### Films that contain copper: surface energy, mean nearest-neighbour distance and maximum atomic spin moment

This page collects surface energy, mean nearest-neighbour distance and maximum atomic spin moment for 11 films that contain copper. All values come from PBEsol calculations in the unnamed code.

```
crystal          crystal structure    film  surface energy (J/m²)  mean nearest-neighbour distance (Å)  max. spin moment of an atom (μB)
RbCuBr3(010)                  Pbcn  18.3 Å                   0.09                                2.647                              0.40
Zn2CuAs2O8(001)                P-1  18.8 Å                   0.29                                1.754                              0.61
NiCuO4(110)                   Imma   6.0 Å                   0.87                                1.813                              0.35
CoNiCu4(11-20)                R-3m   5.7 Å                   1.48                                2.306                              1.69
Al5FeCu4(010)                 C2/m   4.0 Å                   1.58                                2.455                              1.76
Al2CoCu(110)                P4/mmm   6.1 Å                   1.80                                2.448                              0.23
TaCo2Cu(11-20)                P3m1   8.0 Å                   1.81                                2.379                              1.57
Co2CuAg(010)                    Cm   5.2 Å                   1.87                                2.360                              1.81
CoCu4(100)                    C2/m   3.6 Å                   2.05                                2.444                              1.79
CoCu(11-20)                WC type   3.7 Å                   2.35                                2.313                              1.86
CoNiCu(100)                   I4mm   4.9 Å                   2.53                                2.351                              1.85
```

As a rule, where the maximum atomic spin moment is larger, the surface energy is higher too. Compare Zn2CuAs2O8(001) with Al2CoCu(110): Zn2CuAs2O8(001) has the larger maximum atomic spin moment, 0.61 μB against 0.23 μB, while its surface energy of 0.29 J/m² is lower than the 1.80 J/m² of Al2CoCu(110). Al5FeCu4(010) and TaCo2Cu(11-20) likewise go against it. With 1.76 μB, Al5FeCu4(010) has a larger maximum atomic spin moment than TaCo2Cu(11-20) with 1.57 μB, yet the surface energy of Al5FeCu4(010) (1.58 J/m²) is lower than that of TaCo2Cu(11-20) (1.81 J/m²).